Survey of longitudinal speed of sound, bulk modulus, minimum direct gap and mean nearest-neighbour distance in elemental crystals

Calculations with r2SCAN in GPAW 26.7.0 gave the longitudinal speed of sound, bulk modulus, minimum direct gap and mean nearest-neighbour distance of the 8 elemental crystals shown below.

```
crystal       longitudinal speed of sound (km/s)  bulk modulus (GPa)  minimum direct gap (eV)  mean nearest-neighbour distance (Å)
C (Ia-3)                                  17.708                 404                    2.715                                 1.45
C (R-3)                                   17.183                 380                    4.997                                 1.49
C (I4/mmm)                                17.376                 420                    4.954                                 1.52
C (diamond)                               18.319                 454                    5.880                                 1.54
C (P4_32_12)                              17.545                 414                    5.911                                 1.57
Si (C2/m)                                  8.660                  88                    0.717                                 2.34
Si (I4/mmm)                                8.437                  88                    0.592                                 2.35
Si (diamond)                               9.016                  96                    2.745                                 2.36
```

Dividing the table by whether the crystals contain carbon gives 5 crystals with a mean bulk modulus of 414 GPa and a remainder with a mean of 91 GPa. Where the longitudinal speed of sound is higher, the bulk modulus is mostly higher too. Compare C (Ia-3) and C (I4/mmm). The longitudinal speed of sound is higher for C (Ia-3) (17.708 km/s) than for C (I4/mmm) (17.376 km/s), while the bulk modulus is lower for C (Ia-3) (404 GPa) than for C (I4/mmm) (420 GPa).